### Table of Young's modulus, elastic constant C11 and Debye temperature for crystals of space group P3m1

The table lists Young's modulus, elastic constant C11 and Debye temperature for 12 crystals of space group P3m1, calculated with PET-MAD-S 1.6 in UPET.

<table>
<tr><th>crystal</th><th>Young's modulus (GPa)</th><th>C11 (GPa)</th><th>elastic Debye temperature (K)</th></tr>
<tr><td>Ga5BAs2N4</td><td>189.99</td><td>238.92</td><td>499</td></tr>
<tr><td>Al3Ga3AsP5</td><td>118.15</td><td>146.91</td><td>445</td></tr>
<tr><td>TaVN</td><td>237.25</td><td>406.38</td><td>407</td></tr>
<tr><td>YGaN2</td><td>108.69</td><td>187.49</td><td>377</td></tr>
<tr><td>Al2GaAs3</td><td>100.08</td><td>128.04</td><td>358</td></tr>
<tr><td>Mg2TeS</td><td>44.01</td><td>67.76</td><td>254</td></tr>
<tr><td>Mg2Cu4Se3S3</td><td>48.87</td><td>95.40</td><td>249</td></tr>
<tr><td>Mg4TeSe3</td><td>42.64</td><td>67.57</td><td>238</td></tr>
<tr><td>In3SbAsP</td><td>62.78</td><td>87.92</td><td>228</td></tr>
<tr><td>K2Sn2SbP</td><td>43.04</td><td>52.93</td><td>216</td></tr>
<tr><td>Cd2HgTe2S</td><td>36.75</td><td>63.96</td><td>156</td></tr>
<tr><td>Cd4HgTe5</td><td>36.08</td><td>57.60</td><td>152</td></tr>
</table>

Of all entries, TaVN has the highest Young's modulus, 237.25 GPa, and Cd4HgTe5 the lowest, 36.08 GPa. On the whole, Young's modulus follows elastic constant C11. Entries with a higher elastic constant C11 mostly show a higher Young's modulus.

Compare Cd2HgTe2S (elastic constant C11 63.96 GPa, Young's modulus 36.75 GPa) with K2Sn2SbP (elastic constant C11 52.93 GPa, Young's modulus 43.04 GPa). Here the crystal with the higher elastic constant C11 has the lower Young's modulus. Averaged over the 3 crystals that contain nitrogen, the Young's modulus is 178.64 GPa. Averaged over the rest, it is 59.16 GPa.